We calculate the mean nearest-neighbour distance, formation energy and density of 13 crystals that contain mercury with PBEsol, using VASP 6.6.1, and collect the results in the table below.

| crystal | structure | mean nearest-neighbour distance (Å) | formation energy (eV/atom) | density (g/cm³) |
|---|---|---|---|---|
| CuHg3 | P6_3/mmc | 2.819 | 0.1475 | 14.4 |
| Zn3HgTe2Se2 | Pm | 2.522 | -0.4219 | 6.3 |
| ZnCd2Hg3Te3S3 | Cm | 2.523 | -0.2854 | 6.6 |
| Hg5SeS4 | R3m | 2.560 | -0.1742 | 7.7 |
| BaHg2Si2Te7 | Pc | 2.649 | -0.2992 | 6.2 |
| Cu2HgPbSeS3 | Cc | 2.355 | -0.2155 | 6.6 |
| La3Hg | I4/mmm | 3.419 | -0.2539 | 8.7 |
| Mg5Hg2TeS6 | R3m | 2.489 | -0.9457 | 4.0 |
| Cd3HgS4 | Cmmm | 2.585 | -0.4133 | 6.8 |
| MgCd3Hg3Te7 | R3m | 2.810 | -0.3370 | 6.4 |
| Mn3HgTe2SeS | P3m1 | 2.542 | -0.0783 | 5.6 |
| Ac2ZnHg | Heusler | 3.388 | -0.3762 | 10.0 |
| Zn4HgSe2S3 | Cm | 2.371 | -0.6062 | 5.5 |

Sorting by density, we find that the mean nearest-neighbour distance mostly rises along with it. Cu2HgPbSeS3 departs from this tendency. Its density is higher than that of Mn3HgTe2SeS (6.6 g/cm³ against 5.6 g/cm³), but its mean nearest-neighbour distance is smaller (2.355 Å against 2.542 Å). ZnCd2Hg3Te3S3 and BaHg2Si2Te7 also depart from the tendency. ZnCd2Hg3Te3S3 has the higher density of the two, at 6.6 g/cm³ against 6.2 g/cm³, yet its mean nearest-neighbour distance of 2.523 Å is smaller than the 2.649 Å of BaHg2Si2Te7. For the 6 crystals that contain tellurium, the mean density is 5.8 g/cm³, compared with 8.5 g/cm³ for the rest.